The surface energy, band gap and ionisation energy of 10 films that contain antimony in this table come from PBEsol calculations in CP2K 2026.2.

| crystal | crystal structure | film | surface energy (J/m²) | band gap (eV) | ionisation energy (eV) |
|---|---|---|---|---|---|
| Sn2Sb2Te5(010) | Cm | 12.4 Å | 0.24 | 0.4 | 4.4 |
| In2SbP(11-20) | R3m | 4.4 Å | 0.39 | 1.5 | 5.2 |
| GaSb(11-20) | wurtzite | 4.3 Å | 0.43 | 1.2 | 5.1 |
| In3Sb2As(100) | I-4m2 | 9.1 Å | 0.44 | 0.6 | 4.5 |
| Ga5SbAs4(010) | Cm | 8.2 Å | 0.60 | 0.8 | 4.8 |
| Ga5Sb4As(100) | I-4 | 14.3 Å | 0.69 | 0.6 | 4.7 |
| Li3Sb(110) | Fm-3m | 11.5 Å | 0.70 | 0.9 | 4.2 |
| AlGa2Sb3(110) | C222_1 | 11.6 Å | 0.80 | 0.5 | 4.6 |
| Li2TaSbO6(11-20) | R-3 | 5.2 Å | 1.08 | 2.6 | 6.7 |
| HfTiCo2Sb2(11-20) | R3m | 8.4 Å | 1.95 | 0.2 | 4.2 |

The surface energy is highest for HfTiCo2Sb2(11-20), at 1.95 J/m², and lowest for Sn2Sb2Te5(010), at 0.24 J/m². Here the surface energy says little about the ionisation energy.